### A table of formation energy and mean nearest-neighbour distance for crystals that contain antimony

We calculated the formation energy and mean nearest-neighbour distance for 15 crystals that contain antimony, using PBE+D4 in CP2K 2026.2, and collected the results in the table that follows. Keep in mind that the mean atomic mass is fixed by the formula and isn't calculated.

```
crystal,structure,formation energy (eV/atom),mean atomic mass (u),mean nearest-neighbour distance (Å)
BiSbO4,P2_1/c,-1.07,65.8,2.0321
Al3Ga4Sb3N4,Cm,-0.33,55.8,2.1002
Sb2S3,C2/m,-0.32,67.9,2.5488
Ga3SbAsP,Cm,-0.25,72.8,2.4280
Sb2Se3,C2/m,-0.21,96.1,2.6911
BiSbTe3,P2/m,-0.19,142.7,3.0746
Ga7SbAs7P,Cm,-0.19,72.8,2.4550
Al2In2SbAs2N,Pmm2,-0.14,71.2,2.3307
In3SbAsP,Cm,-0.13,95.4,2.6240
GaInSbAs,Pm,-0.13,95.3,2.5842
In2SbAs,P3m1,-0.09,106.6,2.7067
Sb2Te3,C2/m,-0.08,125.3,2.9030
GaIn2Sb3,P3m1,-0.04,110.8,2.7530
GaInSbN,Pm,0.07,80.1,2.1784
GaInSbN,P3m1,0.10,80.1,2.2006
```

The mean atomic mass and the mean nearest-neighbour distance go the same way on the whole, in that the higher the one, the larger the other, as a rule rather than without fail. An exception is GaInSbN (Pm): its mean atomic mass is higher than that of Sb2S3 (80.1 u against 67.9 u), yet its mean nearest-neighbour distance is smaller (2.1784 Å against 2.5488 Å). The series Sb2S3 2.5488 Å, Sb2Se3 2.6911 Å, Sb2Te3 2.9030 Å swaps a single element for the next one down its group, and the mean nearest-neighbour distance goes up each time.